HSE06 calculations with VASP were performed for 7 crystals of three elements, and the resulting minimum direct gaps are given in the table. The geometries used here were obtained from an earlier relaxation with r2SCAN. The mean atomic mass column is determined by the formula of each crystal, not by the calculations.

```
crystal	structure	minimum direct gap (eV)	mean atomic mass (u)
AlGa6Sb7	Imm2	0.95	92.7
ZrHf3S8	P2/m	1.33	73.6
YGa5N6	P-3m1	2.04	43.5
InAlN2	Cm	2.35	42.5
MoTe3O12	P4/mmm	1.53	41.9
Mg2SbN3	Cmc2_1	2.72	35.4
Mg5ZnO6	P4/mmm	5.53	23.6
```

The upper end of the minimum direct gap range is occupied by Mg5ZnO6 (5.53 eV) and the lower end by AlGa6Sb7 (0.95 eV). As a general tendency, crystals whose mean atomic mass is higher have a smaller minimum direct gap. This tendency is not followed by YGa5N6 and MoTe3O12. Although the mean atomic mass of YGa5N6 is higher (43.5 u against 41.9 u), its minimum direct gap of 2.04 eV is larger than the 1.53 eV of MoTe3O12.